Volume per atom and density for a set of crystals that contain gold

We calculated the volume per atom and density of 15 crystals that contain gold with PBEsol, using VASP. The results are collected in the table. The mean atomic mass in the table is not a result of the calculations. It follows directly from the formula.

<table>
<tr><th>crystal</th><th>mean atomic mass (u)</th><th>volume per atom (Å³)</th><th>density (g/cm³)</th></tr>
<tr><td>LiAuO4 (P4/mmm)</td><td>44.65</td><td>9.7</td><td>7.64</td></tr>
<tr><td>K2AuH3 (R-3m)</td><td>46.37</td><td>14.7</td><td>5.25</td></tr>
<tr><td>Ta3Au2AsO13 (R3m)</td><td>64.19</td><td>19.9</td><td>5.37</td></tr>
<tr><td>Al3Au (I4/mmm)</td><td>69.48</td><td>16.2</td><td>7.13</td></tr>
<tr><td>Rb2AuAs6 (Fm-3m)</td><td>90.83</td><td>24.0</td><td>6.28</td></tr>
<tr><td>LiAuBr2 (R-3m)</td><td>90.93</td><td>21.8</td><td>6.93</td></tr>
<tr><td>Sc2Au (antifluorite)</td><td>95.63</td><td>23.1</td><td>6.87</td></tr>
<tr><td>AuSbBr4 (P4/mmm)</td><td>106.39</td><td>27.4</td><td>6.45</td></tr>
<tr><td>CsAuBr3 (I4/mmm)</td><td>113.92</td><td>33.0</td><td>5.73</td></tr>
<tr><td>TiAu (Pmma)</td><td>122.42</td><td>16.2</td><td>12.56</td></tr>
<tr><td>AuGe (P4mm)</td><td>134.80</td><td>17.9</td><td>12.51</td></tr>
<tr><td>AuPdSn2 (P-3m1)</td><td>135.20</td><td>20.9</td><td>10.74</td></tr>
<tr><td>In2Au (antifluorite)</td><td>142.20</td><td>23.1</td><td>10.23</td></tr>
<tr><td>Zr5Au7Sn4 (P1)</td><td>144.36</td><td>19.7</td><td>12.18</td></tr>
<tr><td>ScAu3 (Fm-3m)</td><td>158.97</td><td>17.6</td><td>14.99</td></tr>
</table>

Of the crystals in the table, ScAu3 has the highest density (14.99 g/cm³) and K2AuH3 the lowest (5.25 g/cm³). As a rule, the density is higher where the mean atomic mass is higher, though the rule is not strict. Compare CsAuBr3 with LiAuO4. The mean atomic mass of CsAuBr3 is higher (113.92 u against 44.65 u), while its density is lower (5.73 g/cm³ against 7.64 g/cm³), contrary to the tendency. CsAuBr3 is less dense than LiAuO4 even though its atoms are heavier. The reason is that they take up more room, with a volume per atom of 33.0 Å³ against 9.7 Å³, and density is the mean atomic mass divided by the volume per atom.